The formation energy and net spin moment per atom outside the frozen 4f shells of crystals of space group I4/mmm from calculation

Listed below are the formation energy and net spin moment per atom outside the frozen 4f shells of 6 crystals of space group I4/mmm. All values were calculated with PBE+U in VASP.

```
crystal,formation energy (eV/atom),"net moment per atom, without frozen 4f (μB)"
Sr2NdMn2O7,-2.81,0.6
GdTm2Mn6Ge6,-0.46,0.3
Ba2Pr2Co4O11,-2.34,0.6
Sm4Co2NiO10,-2.68,0.1
CaDy2Cr2O7,-3.13,0.0
Gd8Ho4Fe2Hg3,-0.17,3.4
```

In general, the formation energy is higher for crystals whose net spin moment per atom outside the frozen 4f shells is larger. One exception is Sr2NdMn2O7, whose net spin moment per atom outside the frozen 4f shells (0.6 μB) is larger than that of GdTm2Mn6Ge6 (0.3 μB) while its formation energy (-2.81 eV/atom) is lower than that of GdTm2Mn6Ge6 (-0.46 eV/atom). Gd8Ho4Fe2Hg3 has the highest formation energy in the table (-0.17 eV/atom), and CaDy2Cr2O7 has the lowest formation energy (-3.13 eV/atom).